Here are 7 point defects in crystals that contain potassium with their maximum gap near the Fermi level and defect formation energy. The values come from PBEsol calculations run in VASP.

```
crystal    crystal structure                                                                       defect  max. gap near the Fermi level (eV)  defect formation energy (eV)
KAgTe                 P4/nmm                                                 Ag vacancy, cell of 23 atoms                                 0.9                           0.4
KLiTa2O6                  R3                            Li-on-Ta antisite (site 1 of 2), cell of 30 atoms                                 2.1                          11.9
CsKH2F4                 I422  K-on-Cs antisite, −1.5% biaxial strain in the (001) plane, cell of 32 atoms                                 6.5                          −0.2
K3Ca2SbO6               Fddd                                          Sb-on-Ca antisite, cell of 24 atoms                                 1.2                           5.5
KLiBi2O6                  R3                                            Bi interstitial, cell of 31 atoms                                 0.4                          −2.5
KLiAgI3                 Pmm2                                           K-on-Ag antisite, cell of 24 atoms                                 2.6                          −1.9
K4Br3Cl                Im-3m                                                  K vacancy, cell of 31 atoms                                 4.2                           4.1
```

The K-on-Cs antisite in CsKH2F4 has the largest maximum gap near the Fermi level in the table at 6.5 eV, and the Bi interstitial in KLiBi2O6 the smallest at 0.4 eV. Defect formation energy and maximum gap near the Fermi level show no clear connection in this set of crystals. Mean maximum gap near the Fermi level: 1.2 eV for the 3 crystals that contain oxygen, 3.6 eV for all others. The defects are neutral, and their energies refer to atoms exchanged with the pure elements.